Silver-doped crystals: substitution energy and density of states near the Fermi level from calculation

The substitution energy and density of states near the Fermi level shown for these 10 silver-doped crystals are calculated values, obtained with PBEsol in Quantum ESPRESSO.

| crystal | crystal structure | defect | substitution energy (eV) | DOS within 0.4 eV of the Fermi level (states/eV per atom) |
|---|---|---|---|---|
| Ba2CuHgO4 | P4/mmm | Ag-doped, cell of 32 atoms | 1.288 | 0.098 |
| TiFe | CsCl type | Ag-doped, cell of 32 atoms | 2.243 | 0.533 |
| VMn | CsCl type | Ag-doped, cell of 32 atoms | 3.140 | 0.650 |
| TiAl3Cu | P3m1 | Ag-doped, cell of 30 atoms | 0.559 | 0.573 |
| Mg5Zn | P2/m | Ag-doped, cell of 24 atoms | −0.345 | 0.363 |
| FeRh | CsCl type | Ag-doped, cell of 32 atoms | 1.091 | 1.036 |
| Ir | fcc | Ag-doped, cell of 27 atoms | 1.740 | 0.991 |
| YIr2 | cubic Laves | Ag-doped, cell of 24 atoms | 1.046 | 0.681 |
| LiRh2As | Heusler | Ag-doped, cell of 32 atoms | 1.876 | 0.542 |
| CuS | P4_2/mmc | Ag-doped, cell of 32 atoms | 0.337 | 0.386 |

No other crystal in the table reaches the density of states near the Fermi level of Ag-doped FeRh, 1.036 states/eV per atom, and none falls below that of Ag-doped Ba2CuHgO4, 0.098 states/eV per atom. As far as this table goes, substitution energy and density of states near the Fermi level appear unrelated.

The energies given are those of neutral defects, where atoms are exchanged with the pure elements.